We calculated the bulk modulus and volume per atom of 8 crystals that contain silicon with MACE-MPA-0, using MACE, and collected the results in the table below. Unlike the other columns, the mean atomic mass is simply worked out from the formula.

| crystal | structure | bulk modulus (GPa) | mean atomic mass (u) | volume per atom (Å³) |
|---|---|---|---|---|
| SiGePb | P3m1 | 49.3 | 103 | 27.98 |
| CoPd3SiGe3 | Pm | 130.2 | 78 | 15.16 |
| TiNiPd2Si4 | Pm | 131.8 | 54 | 14.32 |
| ZrHf3Si2C2 | Pm | 157.3 | 88 | 14.33 |
| TaSiC2 | Pm | 169.9 | 58 | 12.28 |
| Ti2Si3C5 | R3m | 185.8 | 24 | 11.66 |
| RuMoSiC | P3m1 | 214.4 | 59 | 11.92 |
| WMoSi4 | I4_1/amd | 277.4 | 65 | 13.54 |

The bulk modulus and the volume per atom mostly move in opposite directions here. A crystal with a higher bulk modulus usually has a smaller volume per atom. For WMoSi4 against Ti2Si3C5 it works the other way: the higher bulk modulus belongs to WMoSi4 (277.4 GPa against 185.8 GPa), but the volume per atom of WMoSi4 is larger (13.54 Å³ against 11.66 Å³). Of all the crystals listed, WMoSi4 has the highest bulk modulus at 277.4 GPa, while SiGePb has the lowest at 49.3 GPa.